Single layers: electron affinity and ionisation energy

Below are electron affinity and ionisation energy of 8 single layers, all computed with PW91 in GPAW 26.7.0. All crystal structures had first been relaxed with PBEsol.

| crystal | electron affinity (eV) | ionisation energy (eV) |
|---|---|---|
| CaMg2Cl6 | 2.67 | 8.267 |
| CaMg2Br6 | 2.75 | 7.427 |
| HfTeSe | 5.17 | 5.338 |
| GaS | 3.76 | 6.317 |
| HfSO4 | 4.75 | 4.793 |
| BiSbTe3 | 4.11 | 4.958 |
| CaMg2I6 | 2.79 | 6.464 |
| Bi2Sb2TeSe5 | 4.72 | 5.426 |

A higher ionisation energy tends to go with a smaller electron affinity. Compare HfTeSe with HfSO4. With 5.338 eV, HfTeSe has the higher ionisation energy (against 4.793 eV), yet its electron affinity of 5.17 eV is larger than the 4.75 eV of HfSO4. The ionisation energy is highest for CaMg2Cl6, at 8.267 eV, and lowest for HfSO4, at 4.793 eV. The 3 entries that contain calcium average 7.386 eV in ionisation energy, against 5.366 eV for all other entries.